**Densities of crystals that contain sulfur**

Table 1 gives calculated values of densities for 14 crystals that contain sulfur. The calculations used PBE and were run in VASP. The mean atomic mass requires no calculation beyond the formula of each crystal.

| crystal | structure | density (g/cm³) | mean atomic mass (u) |
|---|---|---|---|
| MgBe2SO2 | P3m1 | 2.26 | 18 |
| BeS | WC type | 1.29 | 21 |
| Mg4S | P2_1/m | 1.91 | 26 |
| BeS3 | Pm-3n | 3.00 | 26 |
| Ca3S | Cu3Au type | 2.06 | 38 |
| ScMnS3 | cubic perovskite | 3.49 | 39 |
| Ga2S3 | Cc | 3.43 | 47 |
| K4SBr2 | I4/mmm | 1.90 | 50 |
| Rb4S3 | Pm-3m | 2.42 | 63 |
| ZnAuS3 | cubic perovskite | 5.33 | 72 |
| Cd4SeS3 | P3m1 | 4.77 | 78 |
| NdBi2S3 | P-6m2 | 7.09 | 110 |
| PbS | rock salt | 7.34 | 120 |
| Ho4S | P6/mmm | 6.88 | 138 |

At 7.34 g/cm³, the density of PbS is the highest in the set. At 1.29 g/cm³, that of BeS is the lowest. In most cases, a higher density goes with a higher mean atomic mass. The trend does not hold for BeS3 relative to K4SBr2. The density is higher for BeS3 (3.00 g/cm³) than for K4SBr2 (1.90 g/cm³). The mean atomic mass of BeS3 (26 u) is nonetheless lower than that of K4SBr2 (50 u). K4SBr2 is less dense than BeS3 despite its heavier atoms. The explanation lies entirely in atomic volume. The volume per atom is 43.39 Å³ for K4SBr2 and 14.57 Å³ for BeS3. Averaged over the 3 crystals that contain beryllium, the density is 2.18 g/cm³. For the rest of the table the mean is 4.24 g/cm³.